Calculations with vdW-DF-cx in SIESTA 5.4.2 gave density of states near the Fermi level and work function for 16 films with (001) faces. The table collects the results. These calculations start from structures relaxed with PBEsol.

| crystal | crystal structure | film | DOS within 0.2 eV of the Fermi level (states/eV per atom) | work function (eV) |
|---|---|---|---|---|
| Ni2Pt(001) | P2/m | 18.8 Å | 1.642 | 5.4 |
| NiPd3(001) | C2/c | 4.4 Å | 1.693 | 5.3 |
| Pd3Ir2(001) | Immm | 20.3 Å | 1.432 | 4.9 |
| FeCo3(001) | – | 8 Å, Fe at the surface | 1.104 | 4.9 |
| Co3Cu(001) | – | 8 Å, Cu at the surface | 1.129 | 4.9 |
| MnCo3(001) | – | 8 Å, Mn at the surface | 1.362 | 4.8 |
| FeCo2(001) | Cmcm | 4.1 Å | 1.168 | 4.8 |
| PtSi(001) | Pnma | 11.9 Å | 0.282 | 4.7 |
| VO2(001) | P4_2/mnm | 4.2 Å | 0.357 | 4.6 |
| AlCo(001) | P2_13 | 11.4 Å | 1.085 | 4.4 |
| Ni3Sn2Sb2(001) | C2/m | 15.3 Å | 0.511 | 4.3 |
| Ta2NbGe6(001) | C222 | 13.5 Å | 0.643 | 4.3 |
| Al4Ni3(001) | C2/m | 13.6 Å | 0.499 | 4.2 |
| Ti2VSi2Ge(001) | – | 9 Å, V at the surface | 0.933 | 4.2 |
| TiTa2N3(001) | I4/mmm | 6.5 Å | 0.662 | 2.6 |
| Zr2HfN3(001) | Immm | 14.4 Å | 0.353 | 2.3 |

The work function and the density of states near the Fermi level tend to rise together in this table. The tendency fails for PtSi(001) and TiTa2N3(001). The work function is 4.7 eV for PtSi(001) and 2.6 eV for TiTa2N3(001). The density of states near the Fermi level is 0.282 states/eV per atom for PtSi(001) and 0.662 states/eV per atom for TiTa2N3(001), so that of PtSi(001) is lower.